### Computed formation energy and mean nearest-neighbour distance for crystals that contain lithium

For 10 crystals that contain lithium, the table gives formation energy and mean nearest-neighbour distance as calculated with HSE06 in the unnamed plane-wave code.

| crystal | structure | formation energy (eV/atom) | mean nearest-neighbour distance (Å) |
|---|---|---|---|
| Li3AlGa2O6 | P-31m | −2.2302 | 1.99 |
| Sr2LiRuO6 | I4/m | −1.7778 | 2.02 |
| KLiMnCl6 | P312 | −1.4137 | 2.41 |
| LiAlSe2 | I-42d | −1.2398 | 2.44 |
| Li2Ga2SeS3 | C2 | −1.1309 | 2.34 |
| LiInSeS | I2_12_12_1 | −1.0410 | 2.49 |
| LiAlTe2 | I-42d | −0.8613 | 2.66 |
| LiIn2BiSe2 | I-4m2 | −0.6288 | 2.65 |
| Sr2LiPt | R3m | −0.5247 | 2.89 |
| Sr4Ca2Li3Pt3 | P1 | −0.5245 | 2.84 |

With −0.5245 eV/atom, Sr4Ca2Li3Pt3 has the highest formation energy in the table, while Li3AlGa2O6 has the lowest, −2.2302 eV/atom. A tendency is clear: where the mean nearest-neighbour distance is larger, the formation energy is mostly higher too. Against the trend, the formation energy of KLiMnCl6 (−1.4137 eV/atom) is lower than that of Li2Ga2SeS3 (−1.1309 eV/atom), even though the mean nearest-neighbour distance of KLiMnCl6 is larger, 2.41 Å against 2.34 Å.